The table below lists the maximum shift of a host atom, density of states near the Fermi level and defect formation energy of 7 nickel interstitials, all calculated with PBEsol in the unnamed code.

```
crystal     crystal structure                             defect  max. shift of a host atom (Å)  DOS within 0.4 eV of the Fermi level (states/eV per atom)  defect formation energy (eV)
Hf2Ni2Si3                Cmcm  Ni interstitial, cell of 29 atoms                            0.4                                                       0.40                         1.579
BaSi2               CdI2 type  Ni interstitial, cell of 55 atoms                            0.6                                                       0.36                         0.678
NiS                       R3m  Ni interstitial, cell of 31 atoms                            0.4                                                       0.52                         0.662
Ni2PtIrSi4                 Pm  Ni interstitial, cell of 33 atoms                            0.2                                                       0.26                         0.427
NiPt3Si4                   Pm  Ni interstitial, cell of 33 atoms                            0.3                                                       0.27                         0.245
NiPdGe2                Pmn2_1  Ni interstitial, cell of 33 atoms                            0.3                                                       0.31                         0.234
Ti6Ni16Ge7              Fm-3m  Ni interstitial, cell of 30 atoms                            0.5                                                       0.67                        -0.295
```

If we compare two crystals, the one with the higher density of states near the Fermi level will in most cases also have the larger maximum shift of a host atom. The Ni interstitial in NiS and the Ni interstitial in BaSi2 go against the tendency. Although the density of states near the Fermi level of the Ni interstitial in NiS is higher (0.52 states/eV per atom versus 0.36 states/eV per atom), its maximum shift of a host atom is smaller than that of the Ni interstitial in BaSi2 (0.4 Å versus 0.6 Å). Splitting the table in two, we find a mean density of states near the Fermi level of 0.32 states/eV per atom for the 4 crystals that contain silicon and of 0.50 states/eV per atom for the rest. The density of states near the Fermi level is highest for the Ni interstitial in Ti6Ni16Ge7, at 0.67 states/eV per atom, and lowest for the Ni interstitial in Ni2PtIrSi4, at 0.26 states/eV per atom.